**Point defects in crystals that contain aluminium: defect formation energy and outward shift of the neighbours**

We calculated the defect formation energy and outward shift of the neighbours of 7 point defects in crystals that contain aluminium with LDA in VASP 6.6.1, and the results are listed below.

| crystal | crystal structure | defect | defect formation energy (eV) | mean outward shift of neighbours (Å) |
|---|---|---|---|---|
| ScAl2Ga3N6 | P3m1 | Al vacancy (site 2 of 2), cell of 35 atoms | 10.1 | 0.27 |
| AlIn3O6 | R3 | In vacancy (site 3 of 3), cell of 39 atoms | 8.9 | 0.16 |
| Al2InSb3 | P3m1 | Sb-on-In antisite, cell of 24 atoms | 1.5 | 0.16 |
| Al2CoO4 | spinel | Co vacancy, cell of 27 atoms | 1.9 | 0.06 |
| AlGaSbAs | Pm | Al-on-As antisite (site 2 of 2), cell of 32 atoms | 2.2 | 0.01 |
| AlGaInAs3 | Pmm2 | Ga-on-In antisite (site 2 of 2), cell of 24 atoms | -0.1 | -0.13 |
| InAlN2 | I-42d | Al-on-In antisite, cell of 32 atoms | -2.6 | -0.19 |

The outward shift of the neighbours and the defect formation energy mostly go up together in this table: a larger outward shift of the neighbours usually comes with a higher defect formation energy. Not every crystal fits, though. The Sb-on-In antisite in Al2InSb3 has a larger outward shift of the neighbours than the Al-on-As antisite in AlGaSbAs (0.16 Å against 0.01 Å), yet a lower defect formation energy (1.5 eV against 2.2 eV). Looking down the defect formation energy column, the largest value belongs to the Al vacancy in ScAl2Ga3N6 (10.1 eV) and the smallest to the Al-on-In antisite in InAlN2 (-2.6 eV).

The defect energies are for neutral defects, with atoms exchanged with the pure elements.